For 11 crystals of space group P-3m1, the longitudinal speed of sound and bulk modulus were calculated with r2SCAN using the unnamed plane-wave code. The values are given below.

| crystal | longitudinal speed of sound (km/s) | bulk modulus (GPa) |
|---|---|---|
| TiNbN2 | 8.758 | 311 |
| Al2InN3 | 8.681 | 239 |
| TaNb2C3 | 7.854 | 320 |
| Ga2InN3 | 7.021 | 219 |
| YIn2N3 | 6.377 | 177 |
| W5Mo4 | 5.692 | 299 |
| Nb4W5 | 5.111 | 249 |
| Ta2NbGe3 | 4.974 | 158 |
| Y2S3 | 4.929 | 72 |
| CuAgSn2 | 3.753 | 75 |
| Eu3Te2S | 3.488 | 40 |

A higher bulk modulus mostly goes together with a higher longitudinal speed of sound in this table. A counterexample is given by W5Mo4 and Al2InN3. Although W5Mo4 has the higher bulk modulus (299 GPa against 239 GPa), a lower longitudinal speed of sound is obtained for it (5.692 km/s against 8.681 km/s). A mean longitudinal speed of sound of 7.709 km/s is obtained for the 4 crystals that contain nitrogen, compared with 5.114 km/s for the others.